Below you will find 8 crystals of space group Pmm2 that contain arsenic, each with its shear modulus and lattice parameter a. These numbers were calculated, not measured: the method is PBEsol, and the program is the unnamed code.

| crystal | shear modulus (GPa) | a (Å) |
|---|---|---|
| In6Sb3AsP2 | 23.7 | 4.4129 |
| AlGa3SbAs3 | 38.7 | 4.0899 |
| Ga6Sb3AsP2 | 37.6 | 4.1147 |
| Al6Sb3AsP2 | 34.5 | 4.1395 |
| GaIn3Sb3As | 23.5 | 4.4586 |
| InBAsP | 41.4 | 3.5837 |
| AlGaSbAs | 34.4 | 4.1734 |
| AlGa3SbAsP2 | 42.3 | 4.0064 |

Crystals with a higher shear modulus mostly have a smaller lattice parameter a. Here is one case that does not fit: the shear modulus is 42.3 GPa for AlGa3SbAsP2 and 41.4 GPa for InBAsP, while the lattice parameter a is 4.0064 Å for AlGa3SbAsP2 and 3.5837 Å for InBAsP, so AlGa3SbAsP2 has the larger lattice parameter a of the two. On average, the shear modulus is 29.5 GPa for the 3 crystals that contain indium and 37.5 GPa for the remaining ones. Of all the crystals in the table, AlGa3SbAsP2 has the highest shear modulus, 42.3 GPa, and GaIn3Sb3As has the lowest, 23.5 GPa. For Al6Sb3AsP2 34.5 GPa, Ga6Sb3AsP2 37.6 GPa, In6Sb3AsP2 23.7 GPa, where one element moves down its group and the rest stays the same, the shear modulus does not follow a single direction.